Mean nearest-neighbour distance, maximum zone-centre phonon frequency without LO shift and formation energy for crystals that contain barium

For 16 crystals that contain barium, the mean nearest-neighbour distance, maximum zone-centre phonon frequency without LO shift and formation energy were calculated in MACE with MACE-MPA-0. The results are tabulated here.

| crystal | structure | mean nearest-neighbour distance (Å) | max. phonon at Γ, no LO shift (cm⁻¹) | formation energy (eV/atom) |
|---|---|---|---|---|
| Ba6TeCN2 | P-6m2 | 2.89 | 352 | −0.19 |
| BaSnS3 | P6_3/mmc | 2.76 | 321 | −1.04 |
| Ba4BiPO | I4mm | 2.89 | 269 | −1.46 |
| BaIn2SnO6 | P4/mmm | 2.26 | 642 | −1.46 |
| Ba3Ru2O7 | I4/mmm | 2.23 | 508 | −2.03 |
| Ba2SnPbO6 | C2/m | 2.24 | 638 | −2.08 |
| Ba2BiSbO6 | R-3 | 2.21 | 665 | −2.20 |
| BaCaSn2O6 | Fm-3m | 2.24 | 756 | −2.27 |
| Ba2NbSbO6 | Amm2 | 2.17 | 645 | −2.55 |
| Ba3SrBr4O2 | Cm | 2.78 | 416 | −2.56 |
| Ba2ZrPbO6 | I4/m | 2.27 | 690 | −2.63 |
| Ba3Ta2PbO9 | P-3m1 | 2.20 | 764 | −2.85 |
| BaSc2SnO6 | R3 | 2.14 | 640 | −2.91 |
| BaCa2Ti3O9 | Cmmm | 2.11 | 816 | −3.22 |
| Ba2Hf3PbO9 | P4/mmm | 2.26 | 737 | −3.25 |
| BaSrZr2O6 | Fm-3m | 2.29 | 780 | −3.36 |

For Ba6TeCN2 the formation energy is −0.19 eV/atom, the highest formation energy listed. For BaSrZr2O6 it is −3.36 eV/atom, the lowest formation energy listed. In most cases, the formation energy is lower where the maximum zone-centre phonon frequency without LO shift is higher. One case against the trend: for BaCaSn2O6 the maximum zone-centre phonon frequency without LO shift is 756 cm⁻¹ and the formation energy is −2.27 eV/atom, for BaSc2SnO6 the maximum zone-centre phonon frequency without LO shift is 640 cm⁻¹ and the formation energy is −2.91 eV/atom. The higher maximum zone-centre phonon frequency without LO shift here comes with the higher formation energy. The maximum zone-centre phonon frequency without LO shift of BaIn2SnO6 and of BaSc2SnO6 is almost equal, 642 cm⁻¹ against 640 cm⁻¹. The formation energy is not: −1.46 eV/atom against −2.91 eV/atom.